### Calculated substitution energy and maximum gap near the Fermi level of arsenic-doped crystals

Using GPAW at the PBEsol level, we have calculated the substitution energy and maximum gap near the Fermi level of 21 arsenic-doped crystals. The results are collected in the table below.

<table>
<tr><th>crystal</th><th>crystal structure</th><th>defect</th><th>substitution energy (eV)</th><th>max. gap near the Fermi level (eV)</th></tr>
<tr><td>MgTe</td><td>wurtzite</td><td>As-doped, cell of 36 atoms</td><td>2.104</td><td>2.29</td></tr>
<tr><td>Mg4Se3S</td><td>Pm</td><td>As-doped, cell of 32 atoms</td><td>3.341</td><td>1.79</td></tr>
<tr><td>ZnS</td><td>R3m</td><td>As-doped, −1% biaxial strain in the (111) plane, cell of 32 atoms</td><td>2.695</td><td>1.76</td></tr>
<tr><td>Mg4Te3Se</td><td>P-4m2</td><td>As-doped, cell of 32 atoms</td><td>2.639</td><td>1.61</td></tr>
<tr><td>Zn6SeS5</td><td>P3m1</td><td>As-doped, cell of 36 atoms</td><td>2.594</td><td>1.49</td></tr>
<tr><td>MgZn2Te3</td><td>P3m1</td><td>As-doped, cell of 24 atoms</td><td>1.337</td><td>1.26</td></tr>
<tr><td>Zn3SeS2</td><td>C222_1</td><td>As-doped, cell of 24 atoms</td><td>2.291</td><td>1.14</td></tr>
<tr><td>Zn6Se5S</td><td>Cm</td><td>As-doped, cell of 24 atoms</td><td>1.970</td><td>1.01</td></tr>
<tr><td>CsRbAgSbCl6</td><td>F-43m</td><td>As-doped, cell of 40 atoms</td><td>0.704</td><td>0.90</td></tr>
<tr><td>CdS</td><td>zinc blende</td><td>As-doped, cell of 32 atoms</td><td>2.398</td><td>0.72</td></tr>
<tr><td>Al4C3</td><td>R-3m</td><td>As-doped, +1.5% biaxial strain in the (0001) plane, cell of 28 atoms</td><td>2.590</td><td>0.72</td></tr>
<tr><td>BaMg2Bi2</td><td>P-3m1</td><td>As-doped, cell of 30 atoms</td><td>-0.547</td><td>0.61</td></tr>
<tr><td>ZnCd4Te5</td><td>R3m</td><td>As-doped, cell of 30 atoms</td><td>1.258</td><td>0.56</td></tr>
<tr><td>Cd5HgS6</td><td>P3m1</td><td>As-doped, cell of 36 atoms</td><td>2.369</td><td>0.47</td></tr>
<tr><td>Si3Ge5</td><td>Cm</td><td>As-doped, cell of 32 atoms</td><td>0.521</td><td>0.36</td></tr>
<tr><td>Si2Ge</td><td>P3m1</td><td>As-doped, cell of 54 atoms</td><td>0.427</td><td>0.35</td></tr>
<tr><td>Si7Ge3</td><td>R3m</td><td>As-doped, cell of 30 atoms</td><td>0.531</td><td>0.31</td></tr>
<tr><td>SiGe</td><td>R3m</td><td>As-doped, cell of 30 atoms</td><td>0.539</td><td>0.28</td></tr>
<tr><td>SiGe3</td><td>Cm</td><td>As-doped, cell of 36 atoms</td><td>0.571</td><td>0.26</td></tr>
<tr><td>Si5Ge2</td><td>R3m</td><td>As-doped, cell of 42 atoms</td><td>0.567</td><td>0.25</td></tr>
<tr><td>Si8Ge3C5</td><td>P-4</td><td>As-doped, cell of 32 atoms</td><td>-0.223</td><td>0.20</td></tr>
</table>

In broad terms, the substitution energy tends to be higher where the maximum gap near the Fermi level is larger. One exception is As-doped BaMg2Bi2 relative to As-doped SiGe3. The maximum gap near the Fermi level is 0.61 eV for As-doped BaMg2Bi2 and 0.26 eV for As-doped SiGe3, but the substitution energy of As-doped BaMg2Bi2, -0.547 eV, is lower than the 0.571 eV of As-doped SiGe3. Another deviation concerns As-doped CsRbAgSbCl6 and As-doped Cd5HgS6. Although the maximum gap near the Fermi level of As-doped CsRbAgSbCl6 is larger (0.90 eV versus 0.47 eV), its substitution energy is lower (0.704 eV versus 2.369 eV). Of the crystals considered, As-doped Mg4Se3S has the highest substitution energy, at 3.341 eV, whereas As-doped BaMg2Bi2 has the lowest, at -0.547 eV. Averaged over the 7 crystals that contain sulfur, the substitution energy is 2.523 eV. For the other crystals the mean is 0.930 eV. The defects considered are neutral, with formation energies referenced to exchange of atoms with the elemental phases.